We calculated longitudinal speed of sound and lattice parameter a for 16 crystals with the zinc-blende structure. The method was PET-MAD-S 1.6 and the program was UPET 0.3.1. The results are collected in the table below.

```json
[
  {"crystal": "BP", "longitudinal speed of sound (km/s)": 11.265, "a (Å)": 4.541},
  {"crystal": "BAs", "longitudinal speed of sound (km/s)": 7.451, "a (Å)": 4.785},
  {"crystal": "GaN", "longitudinal speed of sound (km/s)": 7.415, "a (Å)": 4.498},
  {"crystal": "NbC", "longitudinal speed of sound (km/s)": 6.866, "a (Å)": 4.834},
  {"crystal": "SnC", "longitudinal speed of sound (km/s)": 6.056, "a (Å)": 5.050},
  {"crystal": "BeSe", "longitudinal speed of sound (km/s)": 5.970, "a (Å)": 5.164},
  {"crystal": "GaP", "longitudinal speed of sound (km/s)": 5.909, "a (Å)": 5.449},
  {"crystal": "AlAs", "longitudinal speed of sound (km/s)": 5.740, "a (Å)": 5.682},
  {"crystal": "GaAs", "longitudinal speed of sound (km/s)": 4.718, "a (Å)": 5.673},
  {"crystal": "CuSe", "longitudinal speed of sound (km/s)": 4.188, "a (Å)": 5.433},
  {"crystal": "CuCl", "longitudinal speed of sound (km/s)": 4.151, "a (Å)": 5.348},
  {"crystal": "GaSb", "longitudinal speed of sound (km/s)": 3.976, "a (Å)": 6.138},
  {"crystal": "InAs", "longitudinal speed of sound (km/s)": 3.948, "a (Å)": 6.103},
  {"crystal": "CuBr", "longitudinal speed of sound (km/s)": 3.571, "a (Å)": 5.648},
  {"crystal": "GaBi", "longitudinal speed of sound (km/s)": 3.224, "a (Å)": 6.357},
  {"crystal": "HgSe", "longitudinal speed of sound (km/s)": 2.840, "a (Å)": 6.202}
]
```

BP has the highest longitudinal speed of sound in the table, 11.265 km/s. At the other end, HgSe has the lowest longitudinal speed of sound, 2.840 km/s. Most crystals with a higher longitudinal speed of sound have a smaller lattice parameter a. This is a tendency, not a strict rule. Not every pair fits. Compare AlAs (longitudinal speed of sound 5.740 km/s, lattice parameter a 5.682 Å) with CuCl (longitudinal speed of sound 4.151 km/s, lattice parameter a 5.348 Å). The longitudinal speed of sound is higher for AlAs, and yet the lattice parameter a is larger.